## Properties of point defects in crystals that contain bismuth: distance to the site's neighbours and change in volume per atom

Calculated values of distance to the site's neighbours and change in volume per atom are given below for 14 point defects in crystals that contain bismuth. All calculations were performed with PBE in Quantum ESPRESSO 7.5.

```
crystal	crystal structure	defect	mean distance to neighbours (Å)	change in volume (%)
Bi	R-3m	6.25% Sn	3.060	-1.2
Rb2Mg2BiSb	P4mm	Ag-doped, cell of 24 atoms	3.016	-0.8
Cs2BiSbO4	C2	6.25% N	2.014	1.1
Y2Pt2BiSb	R3m	Te-doped, cell of 24 atoms	2.940	0.8
NbBiO4	P2/c	Mo-doped, cell of 24 atoms	2.007	-0.5
LuBi2ClO4	P4/mmm	12.5% Ti	1.938	-1.6
BiSb	P2_1/m	25% Pb	3.265	-1.4
InBi	P4/nmm	12.5% Sn, +0.5% biaxial strain in the (001) plane	3.234	-1.3
BaLiBi	P-62m	16.7% Cd	3.636	0.8
YPtBi	half-Heusler	Ag-doped, cell of 24 atoms	2.970	-0.3
Bi7Sb	R3m	14.3% Ge	2.901	-7.1
NaBiF4	R-3m	S-doped, cell of 24 atoms	2.723	5.8
CdBiS2Br	C2/m	As-doped, cell of 30 atoms	2.758	1.2
Ga5Bi3P2	Imm2	20% Si	2.725	0.6
```

The change in volume per atom is largest for S-doped NaBiF4 and smallest for Bi7Sb with 14.3% Ge, with values of 5.8 % and -7.1 % respectively. Across the table, the change in volume per atom shows no clear dependence on the distance to the site's neighbours. The crystals Te-doped Y2Pt2BiSb and Bi7Sb with 14.3% Ge have nearly the same distance to the site's neighbours (2.940 Å and 2.901 Å) but clearly different values of change in volume per atom (0.8 % and -7.1 %).